On the lattice parameter b and lattice parameter a of crystals of space group P2

We calculated the lattice parameter b and lattice parameter a of 10 crystals of space group P2 with LDA in CP2K. The table reports the results.

| crystal | b (Å) | a (Å) |
|---|---|---|
| ZrTiSn2S8 | 7.1731 | 5.6187 |
| ZrMoSi4 | 6.5596 | 4.7453 |
| FeSiGeO6 | 5.9437 | 5.0026 |
| AlSiGeO6 | 5.8678 | 5.1415 |
| Si4GeSn3 | 5.8183 | 5.7832 |
| ZnHg5SeS5 | 5.7840 | 5.7629 |
| ZnCd5SeS5 | 5.7553 | 5.7527 |
| Zr2TiSi3O12 | 5.6643 | 5.4783 |
| ZrTi2GeO8 | 5.3220 | 5.3140 |
| NiCu2Ag | 5.2575 | 4.4125 |

Of all crystals in the table, Si4GeSn3 has the largest lattice parameter a, at 5.7832 Å. The smallest lattice parameter a belongs to NiCu2Ag, at 4.4125 Å. The lattice parameter b does not follow the lattice parameter a in any evident way. Of the crystals in the table, 3 contain sulfur. Their lattice parameter a averages 5.7114 Å, against 5.1253 Å for the others.